Calculated with PBE in VASP 6.6.1: mean nearest-neighbour distance and net spin moment per atom of 12 crystals of space group I4/mmm that contain platinum. The formula alone gives the mean atomic mass. It is not an output of the calculations.

| crystal | mean nearest-neighbour distance (Å) | net moment per atom (μB) | mean atomic mass (u) |
|---|---|---|---|
| Mn2Co3Pt2 | 2.495 | 0.7 | 97 |
| Al8Co4Ni2PtRh | 2.500 | 0.1 | 54 |
| Fe4Pt | 2.509 | 2.2 | 84 |
| Co3Ni2Pt2 | 2.525 | 1.0 | 98 |
| Ni3Pt2 | 2.532 | 0.5 | 113 |
| Fe2Cu3Pt2 | 2.573 | 0.9 | 99 |
| Fe2NiPt | 2.610 | 1.6 | 91 |
| Ni2PdPt | 2.635 | 0.5 | 105 |
| FePt2 | 2.662 | 1.2 | 149 |
| Fe2Pd3Pt2 | 2.669 | 1.0 | 117 |
| Fe2Pt3 | 2.670 | 1.4 | 139 |
| VPt3 | 2.747 | 0.2 | 159 |

The table shows a tendency: a larger mean nearest-neighbour distance goes mostly with a higher mean atomic mass. Against the trend, Fe4Pt has a larger mean nearest-neighbour distance than Mn2Co3Pt2, 2.509 Å against 2.495 Å, and a mean atomic mass that is lower, 84 u against 97 u.